Films that contain aluminium and their computed band gap and ionisation energy

The table below lists band gap and ionisation energy for 16 films that contain aluminium, all calculated with HSE06@PBE in GPAW. Before these calculations, the crystal structures were relaxed with a different method, PBEsol.

```
crystal           crystal structure    film  band gap (eV)  ionisation energy (eV)
GaAlSb2(11-20)                 P3m1   4.3 Å           1.96                   5.519
Al2GaAsP2(100)                 Imm2  11.7 Å           1.82                   5.901
AlAgO2(11-20)                  R-3m   8.6 Å           2.79                   6.173
Al2In2BAs5(010)                  Cm   7.9 Å           1.47                   5.496
AlGa2N3(11-20)                 P3m1   7.9 Å           3.01                   6.516
AlGa2As2P(11-20)               P3m1   5.9 Å           0.91                   5.646
Al3GaS6(010)                     Cm   3.6 Å           2.71                   6.303
Y2AlInN4(11-20)                P3m1   5.4 Å           1.91                   4.585
Al2InAs2P(010)                   Cm   8.1 Å           1.93                   5.738
AlGaS3(010)                      Cm   7.2 Å           2.46                   6.209
NbAlO4(100)                    C2/m  11.6 Å           5.40                   8.952
GaAl3N4(11-20)                 P3m1   7.8 Å           3.69                   6.551
Al3Ga2As3P2(010)                 Cm   5.9 Å           0.99                   5.787
AlInAsP(11-20)                 P3m1   6.1 Å           1.49                   5.740
Al3AsP2(11-20)                 P3m1   7.8 Å           1.96                   6.052
LiAlO2(001)                P4_12_12   6.3 Å           5.52                   7.675
```

The largest band gap in the table belongs to LiAlO2(001) (5.52 eV), the smallest to AlGa2As2P(11-20) (0.91 eV). The ionisation energy and the band gap move in the same direction for most of these crystals, with a higher ionisation energy generally meaning a larger band gap.

Look at Al3Ga2As3P2(010) and GaAlSb2(11-20) to see that the rule is not strict: Al3Ga2As3P2(010) has a higher ionisation energy (5.787 eV against 5.519 eV), but a smaller band gap (0.99 eV against 1.96 eV). The 3 crystals that contain oxygen have a mean band gap of 4.57 eV, and the others one of 2.02 eV.